## A computational survey of volume per atom and elastic constant C12 in crystals that contain sulfur

Using UPET 0.3.1 at the PET-OMat-S+D3(BJ) level, I obtained the volume per atom and elastic constant C12 for 15 crystals that contain sulfur, as tabulated below.

| crystal | structure | volume per atom (Å³) | C12 (GPa) |
|---|---|---|---|
| K4PbCS | R3m | 34.9 | 12.52 |
| Al5Ga3Te2Se3S3 | P3m1 | 24.6 | 21.89 |
| GaInS2 | P-3m1 | 23.9 | 25.43 |
| Hf3SeS5 | P3m1 | 22.0 | 29.31 |
| HfS2 | CdI2 type | 21.5 | 29.70 |
| BiSbS2 | P3m1 | 26.0 | 30.14 |
| Sn3Se4S2 | R3 | 24.7 | 34.32 |
| Sn3Se5S | P3m1 | 25.1 | 34.40 |
| ZnHg2S3 | I-4m2 | 23.6 | 34.78 |
| Cd2TeS | P3m1 | 29.8 | 40.65 |
| Mg5TeSe2S2 | R3m | 25.6 | 41.24 |
| PtSn2S6 | P-3m1 | 20.7 | 44.00 |
| Cd6TeS5 | P31m | 26.6 | 47.05 |
| CdS | zinc blende | 25.2 | 51.46 |
| Lu2CdS4 | spinel | 23.7 | 63.02 |

Of all entries, Lu2CdS4 has the highest elastic constant C12 (63.02 GPa) and K4PbCS the lowest (12.52 GPa). Sorting the crystals by elastic constant C12 reveals no clear pattern in the volume per atom.